Calculations with PBE in CP2K give the work function and density of states near the Fermi level of 11 films that contain titanium, collected in the table. Before the calculations, each crystal structure was relaxed with PBEsol.

```
crystal,crystal structure,film,work function (eV),DOS within 0.2 eV of the Fermi level (states/eV per atom)
HfTi2CN2(110),I4/mmm,8.8 Å,3.0,0.3
Ti2NbCN2(001),Immm,13.7 Å,3.2,0.4
TiNbSi4(110),F222,6.2 Å,4.3,0.6
TiAl(11-20),WC type,10.0 Å,3.3,0.8
Ti3Ta2VC3(11-20),–,"9 Å, V at the surface",3.3,0.8
Ti2NbAl3(10-10),P-3m1,11.7 Å,4.0,0.8
TiVGe2(100),Imm2,4.8 Å,3.9,0.9
Ti2NiPtSi2(010),P2_1/m,5.6 Å,4.4,1.0
TiVSi4(010),Amm2,3.5 Å,4.6,1.2
ZrTi(10-10),P-3m1,5.3 Å,3.8,1.6
TiTa(0001),–,"9 Å, Ta at the surface",5.2,1.7
```

At the extremes of work function lie TiTa(0001), with 5.2 eV, and HfTi2CN2(110), with 3.0 eV. In most cases, the work function is larger where the density of states near the Fermi level is higher. Compared with TiNbSi4(110), ZrTi(10-10) has a higher density of states near the Fermi level, 1.6 states/eV per atom against 0.6 states/eV per atom, and nevertheless a smaller work function, 3.8 eV against 4.3 eV.